### Data set: density of states near the Fermi level and net spin moment per atom of crystals of space group P4/mmm

For 6 crystals of space group P4/mmm, we report the density of states near the Fermi level and net spin moment per atom as obtained from calculations with vdW-DF2, run in SIESTA. Structural relaxation was done in a separate, earlier step with PBE, and the values here were computed on the resulting structures. Unlike the other columns, the mean atomic mass is not calculated in these runs. It is derived from the formula alone.

| crystal | DOS within 0.2 eV of the Fermi level (states/eV per atom) | mean atomic mass (u) | net moment per atom (μB) |
|---|---|---|---|
| Mn2NiAu | 0.7 | 91.4 | 2.092 |
| Mn2NiAg | 0.7 | 69.1 | 2.086 |
| Mn2CdNi | 0.8 | 70.2 | 2.008 |
| FePt | 0.7 | 125.5 | 1.647 |
| FeNi | 0.6 | 57.3 | 1.633 |
| Co6PbSb | 1.7 | 85.3 | 0.691 |

Of all entries, Mn2NiAu has the largest net spin moment per atom, at 2.092 μB, while Co6PbSb has the smallest net spin moment per atom, at 0.691 μB. No clear trend connects the net spin moment per atom with the density of states near the Fermi level here. For the 3 crystals that contain manganese, the mean net spin moment per atom comes to 2.062 μB, against 1.324 μB for the other entries.